### Sheets that contain bromine: energy above the bulk, effective electron mass and band gap

This table contains 7 sheets that contain bromine. Their energy above the bulk, effective electron mass and band gap were not taken from experiment but calculated with rev-vdW-DF2 in Quantum ESPRESSO.

```
crystal             form  energy above the bulk (J/m²)  electron mass (mₑ)  band gap (eV)
PbBr2       single layer                         0.156               0.331           2.75
Cd3Br4Cl2       2 layers                         0.193               0.338           3.03
AlTlBr4     single layer                         0.224               0.572           2.67
Al2InTlBr8      2 layers                         0.226               0.570           2.31
Ge2BrN          2 layers                         0.269               0.256           1.00
Ge2PBr      single layer                         0.277               0.186           1.21
In2BrCl         2 layers                         0.311               0.277           1.47
```

The largest effective electron mass in the table is found for AlTlBr4 (0.572 mₑ), the smallest for Ge2PBr (0.186 mₑ). Crystals with a larger band gap tend to have a larger effective electron mass as well. One deviation is found for PbBr2 and Al2InTlBr8. The band gap is 2.75 eV for PbBr2 and 2.31 eV for Al2InTlBr8, while the effective electron mass is 0.331 mₑ and 0.570 mₑ, so the effective electron mass of PbBr2 is smaller despite its larger band gap.